Table of band gap and ionisation energy for films that contain phosphorus

We calculated the band gap and ionisation energy of 15 films that contain phosphorus with HSE03 in VASP, and the table summarizes the results. Before these calculations, the structures were relaxed with a different method, PBEsol.

```
crystal           crystal structure                    film  band gap (eV)  ionisation energy (eV)
In3Sb2P(010)                   Imm2                  20.1 Å          0.731                   4.801
Al4InP5(11-20)                  R3m                   7.8 Å          1.872                   6.001
Al2GaP2N(11-20)                P3m1                   7.3 Å          2.091                   5.984
Al2AsP(11-20)                   R3m                   5.9 Å          0.750                   5.791
Ga3As2P(100)                   Imm2                   7.9 Å          1.556                   5.392
B2PN(11-20)                     R3m                   7.2 Å          0.826                   5.346
AlGaInP3(11-20)                P3m1                   4.0 Å          2.490                   5.996
AlInP2(11-20)                   R3m                   8.0 Å          1.927                   5.856
GaIn2AsP2(11-20)               P3m1                   8.2 Å          1.665                   5.435
Al3As2P(11-20)                 P3m1                   4.0 Å          2.535                   6.117
Al4GaP5(11-20)                  R3m                   5.8 Å          0.884                   5.944
In3SbAsP(11-20)                P3m1                   6.5 Å          0.766                   5.184
Al6SbAs2P3(100)                  C2                   6.0 Å          0.468                   5.532
In2SbP(110)                       –  8 Å, Sb at the surface          0.886                   4.511
InP(110)                          –   8 Å, P at the surface          1.800                   5.541
```

- Crystals with a larger band gap mostly have a higher ionisation energy as well, though this is a tendency and not a strict rule.
- The trend does not hold for In2SbP(110) and Al6SbAs2P3(100). The band gap is 0.886 eV for In2SbP(110) and 0.468 eV for Al6SbAs2P3(100), while the ionisation energy is 4.511 eV and 5.532 eV respectively, so the ionisation energy of In2SbP(110) is lower.
- The ionisation energy ranges from 4.511 eV for In2SbP(110) to 6.117 eV for Al3As2P(11-20).